Calculated minimum direct gaps of crystals of space group R-3m

The table lists the minimum direct gaps of 12 crystals of space group R-3m, calculated with PBE in GPAW. The geometries come from a prior relaxation with LDA. The listed mean atomic mass derives from composition alone, not from the calculations.

| crystal | mean atomic mass (u) | minimum direct gap (eV) |
|---|---|---|
| ScTlO2 | 70.33 | 1.062 |
| RbKPb2O3 | 83.85 | 1.460 |
| KScO2 | 29.01 | 4.193 |
| GaP | 50.35 | 1.348 |
| RbScO2 | 40.61 | 3.724 |
| NaLaO2 | 48.47 | 4.537 |
| KLaO2 | 52.50 | 3.773 |
| RbKGe2O3 | 45.40 | 1.197 |
| SiSn3S8 | 53.39 | 0.999 |
| SnPbTe2 | 145.28 | 0.207 |
| Na2BrCl | 40.33 | 4.565 |
| NaScO2 | 24.99 | 4.801 |

NaScO2 has the largest minimum direct gap (4.801 eV) and SnPbTe2 the smallest minimum direct gap (0.207 eV). Crystals with a higher mean atomic mass tend to have a smaller minimum direct gap.

Compared with RbKGe2O3, KLaO2 has a higher mean atomic mass (52.50 u versus 45.40 u) and yet a larger minimum direct gap (3.773 eV versus 1.197 eV). The 3 crystals that contain sodium have a mean minimum direct gap of 4.634 eV, the others one of 1.996 eV.